Summary of Fermi velocity, maximum zone-centre phonon frequency without LO shift and minimum optical phonon frequency for crystals with the Heusler structure that contain zinc

The table below lists the Fermi velocity, maximum zone-centre phonon frequency without LO shift and minimum optical phonon frequency of 12 crystals with the Heusler structure that contain zinc, calculated at the PBE level with VASP 6.6.1.

| crystal | mean Fermi velocity (×10⁵ m/s) | max. phonon at Γ, no LO shift (cm⁻¹) | min. optical phonon at Γ (cm⁻¹) |
|---|---|---|---|
| Sc2ZnPt | 4.437 | 229 | 68.20 |
| ZnAl2Pd | 7.376 | 223 | 78.97 |
| ZnAg2Ge | 10.004 | 113 | 79.11 |
| Zn2AgAu | 14.122 | 142 | 89.09 |
| TaZn2Ru | 4.908 | 232 | 100.72 |
| ScZn2Au | 6.421 | 235 | 104.15 |
| Zr2HfZn | 2.923 | 161 | 119.59 |
| ScZn2Ru | 3.304 | 249 | 130.87 |
| Zn2RhRu | 3.253 | 224 | 134.65 |
| TiZn2Ni | 2.795 | 276 | 142.31 |
| TiZn2Co | 3.362 | 283 | 158.47 |
| ZnCo2Ge | 2.835 | 236 | 181.78 |

The Fermi velocity ranges from 2.795 ×10⁵ m/s for TiZn2Ni to 14.122 ×10⁵ m/s for Zn2AgAu. A higher minimum optical phonon frequency tends to go with a lower Fermi velocity, although not in every case. This does not hold for every pair. Zn2AgAu has the higher minimum optical phonon frequency (89.09 cm⁻¹ against 68.20 cm⁻¹ for Sc2ZnPt), yet its Fermi velocity is higher: 14.122 ×10⁵ m/s against 4.437 ×10⁵ m/s.